The table lists distance to the site's neighbours, change in volume per atom and maximum gap near the Fermi level for 11 point defects in crystals that contain selenium. We compute every value with PBE+D3(BJ), running GPAW.

| crystal | crystal structure | defect | mean distance to neighbours (Å) | change in volume (%) | max. gap near the Fermi level (eV) |
|---|---|---|---|---|---|
| Mo2SeS3 | R3m | V-doped, cell of 24 atoms | 2.356 | −1.6 | 0.48 |
| Ga3Te2Se | Cm | 25% As | 2.475 | −5.6 | 0.51 |
| Mo2Se3S | P3m1 | Cl-doped, cell of 24 atoms | 2.505 | 0.2 | 0.52 |
| Al4Se3S | P3m1 | 25% Sn | 2.660 | 0.9 | 0.75 |
| SiSe2 | Ibam | Fe-doped, cell of 36 atoms | 2.343 | −1.4 | 0.30 |
| WMoSeS3 | P3m1 | 3.7% P | 2.436 | −0.5 | 0.54 |
| W3MoSe3S5 | P3m1 | As-doped, cell of 36 atoms | 2.544 | −0.7 | 0.36 |
| WMo3TeSe7 | Cm | As-doped, cell of 24 atoms | 2.530 | −1.1 | 0.37 |
| GaInSeS | P-6m2 | Mg-doped, cell of 32 atoms | 2.585 | −1.3 | 0.36 |
| GaSe | P-6m2 | In-doped, cell of 32 atoms | 2.608 | 1.1 | 0.72 |
| WTeSe | P-6m2 | Nb-doped, cell of 24 atoms | 2.756 | 1.0 | 0.47 |

- When the distance to the site's neighbours goes up, the change in volume per atom mostly goes up with it.
- Take Mg-doped GaInSeS and Cl-doped Mo2Se3S. The distance to the site's neighbours of Mg-doped GaInSeS is larger, 2.585 Å against 2.505 Å, but its change in volume per atom, −1.3 %, is smaller than that of Cl-doped Mo2Se3S, 0.2 %.
- In-doped GaSe has the largest change in volume per atom in the table, 1.1 %, and Ga3Te2Se with 25% As has the smallest, −5.6 %.